### Calculated density and mean nearest-neighbour distance of crystals that contain tellurium

For 13 crystals that contain tellurium, density and mean nearest-neighbour distance were computed. The method was PET-OMat-S, and the program was UPET. The table shows the results. The mean atomic mass comes from the formula, not from the calculations.

| crystal | mean atomic mass (u) | density (g/cm³) | mean nearest-neighbour distance (Å) |
|---|---|---|---|
| KY3TeSeS3 (P-6) | 67.6 | 2.75 | 2.68 |
| Mg4Te3Se (P3m1) | 69.9 | 3.57 | 2.73 |
| Zn5Te4S (I4/mmm) | 86.9 | 5.98 | 2.65 |
| NiPdTeSe (P3m1) | 92.9 | 8.25 | 2.61 |
| MgNiTe4 (P2_1/c) | 98.9 | 6.35 | 2.68 |
| ReMoTe2S2 (Imm2) | 100.2 | 7.50 | 2.51 |
| Sc2CdTe4 (I-4) | 101.8 | 4.44 | 2.82 |
| Cu2HgSiTe4 (I-42m) | 108.3 | 6.25 | 2.62 |
| Mg2ZnCd4HgTe8 (Imm2) | 111.6 | 5.28 | 2.79 |
| ZrWTe8 (P422) | 129.6 | 7.09 | 2.88 |
| SnPb2Te2S (Cm) | 136.7 | 7.00 | 2.98 |
| BaHfTe3 (Pnma) | 139.7 | 6.66 | 3.00 |
| AuTe2I (Pmma) | 144.8 | 7.46 | 2.92 |

A higher mean atomic mass mostly goes with a larger mean nearest-neighbour distance. Compare ReMoTe2S2 and KY3TeSeS3. For ReMoTe2S2, the mean atomic mass is 100.2 u, for KY3TeSeS3 it is 67.6 u. So the mean atomic mass of ReMoTe2S2 is higher. But the mean nearest-neighbour distance of ReMoTe2S2, 2.51 Å, is smaller than that of KY3TeSeS3, 2.68 Å.